Maximum gap near the Fermi level and maximum atomic spin moment results for point defects in crystals that contain silver

The table below lists the maximum gap near the Fermi level and maximum atomic spin moment of 7 point defects in crystals that contain silver, calculated with r2SCAN+D4 in the unnamed plane-wave code.

```
crystal,crystal structure,defect,max. gap near the Fermi level (eV),max. spin moment of an atom (μB)
Cu2AgAsS4,I-42m,"S-on-As antisite, cell of 40 atoms",0.3,0.110
AlAgO2,R-3m,"Hg-doped, cell of 28 atoms",1.4,0.153
ZnAg2SiS4,Pc,"In-doped, cell of 32 atoms",1.2,0.225
AgCNO,Cmcm,"C-on-N antisite, cell of 32 atoms",1.8,0.190
CdCuAgSiTe4,I-4,"Bi-doped, cell of 40 atoms",0.6,0.087
InAgO2,R-3m,"Hg-doped, cell of 28 atoms",0.6,0.060
ZnAg2SiTe4,I-4,"Bi-doped, cell of 40 atoms",0.8,0.111
```

- The maximum atomic spin moment was largest for In-doped ZnAg2SiS4 (0.225 μB) and smallest for Hg-doped InAgO2 (0.060 μB).
- Crystals with a larger maximum atomic spin moment generally had a larger maximum gap near the Fermi level as well.
- The S-on-As antisite in Cu2AgAsS4 and Hg-doped InAgO2 went against this trend. The S-on-As antisite in Cu2AgAsS4 had the larger maximum atomic spin moment of the two (0.110 μB against 0.060 μB), yet its maximum gap near the Fermi level was smaller: 0.3 eV against 0.6 eV.